### Worked example: maximum shift of a host atom and gap between filled and empty levels of point defects in crystals that contain zinc

We begin with a table of 6 point defects in crystals that contain zinc, giving the maximum shift of a host atom and gap between filled and empty levels of each as calculated with PBE in the unnamed program.

| crystal | crystal structure | defect | max. shift of a host atom (Å) | gap between filled and empty levels (eV) |
|---|---|---|---|---|
| ZnCdO2 | Pmm2 | O interstitial, +1% biaxial strain in the (100) plane, cell of 33 atoms | 0.83 | 0.02 |
| ZnIn2Se4 | I-4 | O interstitial, −1% biaxial strain in the (001) plane, cell of 36 atoms | 0.51 | 0.93 |
| Zn2Al3InO8 | Cm | Zn interstitial, cell of 29 atoms | 0.35 | 0.90 |
| MgZn5O6 | P3m1 | Li interstitial, cell of 37 atoms | 0.18 | 0.00 |
| Li2ZnSeO | P4/mmm | O vacancy, cell of 39 atoms | 0.11 | 0.00 |
| ZnSnP2 | P-4m2 | P-on-Zn antisite, cell of 32 atoms | 0.04 | 0.00 |

The gap between filled and empty levels and the maximum shift of a host atom broadly rise together: the crystals with a larger gap between filled and empty levels are, for the most part, those with a larger maximum shift of a host atom. Compare the O interstitial in ZnIn2Se4 with the O interstitial in ZnCdO2. The gap between filled and empty levels of the O interstitial in ZnIn2Se4 is larger (0.93 eV against 0.02 eV), while its maximum shift of a host atom is smaller (0.51 Å against 0.83 Å). At one end of the range of maximum shifts of a host atom stands the O interstitial in ZnCdO2, with 0.83 Å. At the other end is the P-on-Zn antisite in ZnSnP2, with 0.04 Å.